The table below lists the bulk modulus, minimum direct gap and maximum zone-centre phonon frequency without LO shift of 10 crystals of space group I-4, all calculated with PBE in VASP.

| crystal | bulk modulus (GPa) | minimum direct gap (eV) | max. phonon at Γ, no LO shift (cm⁻¹) |
|---|---|---|---|
| ZnGa2Se4 | 36.9 | 1.380 | 241 |
| Zn4TeSe2S | 55.5 | 1.151 | 269 |
| AlGaAg2Se4 | 51.6 | 0.645 | 329 |
| Li2CdSiSe4 | 33.0 | 2.396 | 394 |
| AlGa4P5 | 77.8 | 1.883 | 418 |
| Mg2SiSnN4 | 144.4 | 2.325 | 749 |
| CsLiTeO4 | 23.1 | 2.851 | 770 |
| GaPO4 | 26.5 | 4.857 | 1011 |
| AlPO4 | 20.2 | 5.654 | 1083 |
| BPO4 | 58.1 | 7.383 | 1090 |

In this set, no crystal has a maximum zone-centre phonon frequency without LO shift above that of BPO4 (1090 cm⁻¹), and none has one below that of ZnGa2Se4 (241 cm⁻¹). Crystals with a higher maximum zone-centre phonon frequency without LO shift mostly have a larger minimum direct gap as well. A case that runs against it is AlGaAg2Se4, whose maximum zone-centre phonon frequency without LO shift of 329 cm⁻¹ exceeds the 241 cm⁻¹ of ZnGa2Se4, while its minimum direct gap of 0.645 eV is smaller than the value for ZnGa2Se4, 1.380 eV. These results do not settle whether each crystal can be made, and a few of them exist only on paper.